The lattice parameter a and elastic constant C12 of crystals of space group P4mm that contain platinum from calculations

Below, the table shows the lattice parameter a and elastic constant C12 of 11 crystals of space group P4mm that contain platinum, as we calculate them with EAM in LAMMPS 22 Jul 2025.

| crystal | a (Å) | C12 (GPa) |
|---|---|---|
| Fe3Ni3Pt2 | 3.62 | 163.69 |
| Fe5Co6CuPt2 | 2.85 | 189.35 |
| CoCu2Pt | 2.62 | 91.90 |
| Fe2Co3Pt3 | 3.78 | 167.71 |
| Fe2Co3Cu2Pt7 | 2.66 | 149.03 |
| Co2PdPt | 2.67 | 135.40 |
| Fe2Co2NiPt | 2.85 | 192.63 |
| CoNi2Pt | 2.59 | 120.89 |
| Co2Ni2PdPt3 | 2.67 | 143.10 |
| Co3Cu3Pt2 | 3.62 | 155.82 |
| Fe2Co2Ni3Pt | 3.58 | 155.74 |

The largest lattice parameter a we find is that of Fe2Co3Pt3, 3.78 Å, and the smallest lattice parameter a is that of CoNi2Pt, 2.59 Å. Most crystals follow one pattern here: the higher the elastic constant C12, the larger the lattice parameter a. Compared with Co3Cu3Pt2, Fe5Co6CuPt2 goes against the trend. It has a higher elastic constant C12, 189.35 GPa instead of 155.82 GPa, and still its lattice parameter a of 2.85 Å is smaller than the 3.62 Å of Co3Cu3Pt2.